This table contains 16 point defects in crystals that contain antimony. Their defect formation energy and maximum shift of a host atom were not taken from experiment but calculated with SevenNet-0 in SevenNet 0.13.0.

| crystal | crystal structure | defect | defect formation energy (eV) | max. shift of a host atom (Å) |
|---|---|---|---|---|
| TiSb2 | I4/mcm | Ti interstitial, cell of 25 atoms | 1.3 | 0.628 |
| BaSb2O6 | P-31m | Sb vacancy, cell of 26 atoms | 12.3 | 0.294 |
| Ga2SbP | P3m1 | Ga-on-P antisite, cell of 36 atoms | 1.1 | 0.116 |
| Al2InSb2As | I-4m2 | As vacancy, cell of 29 atoms | 2.9 | 0.520 |
| NaSb | P2_1/c | O interstitial, cell of 33 atoms | −2.1 | 0.715 |
| ZrCoSb | half-Heusler | Co-on-Sb antisite, cell of 24 atoms | 2.0 | 0.241 |
| GaAlSb2 | R3m | Sb-on-Al antisite, cell of 28 atoms | 1.0 | 0.217 |
| KNaSb2O6 | R3 | Na vacancy, cell of 39 atoms | 3.2 | 0.284 |
| PtSb2 | Pa-3 | Pt-on-Sb antisite, cell of 24 atoms | 2.6 | 0.438 |
| ZnSb2O4 | P4_2/mbc | O vacancy (next to 2 Sb and 1 Zn), cell of 27 atoms | 3.4 | 0.301 |
| AlGa2Sb2P | P3m1 | Al vacancy, cell of 23 atoms | 1.0 | 0.310 |
| MgCuSb | half-Heusler | Cu interstitial, cell of 25 atoms | 0.9 | 0.086 |
| InSb | zinc blende | Li interstitial, cell of 33 atoms | −0.6 | 0.054 |
| Al3Ga2Sb5 | R3m | O interstitial, cell of 31 atoms | −2.8 | 0.710 |
| Ga6SbAs5 | P31m | Ga interstitial, cell of 37 atoms | 1.5 | 0.088 |
| InSbSe3 | – | Sb-on-Se antisite (next to 3 In and 3 Sb), sheet, cell of 35 atoms | 0.8 | 0.332 |

From these values, no systematic dependence of the defect formation energy on the maximum shift of a host atom can be identified. The maximum shift of a host atom ranges from 0.054 Å for the Li interstitial in InSb to 0.715 Å for the O interstitial in NaSb.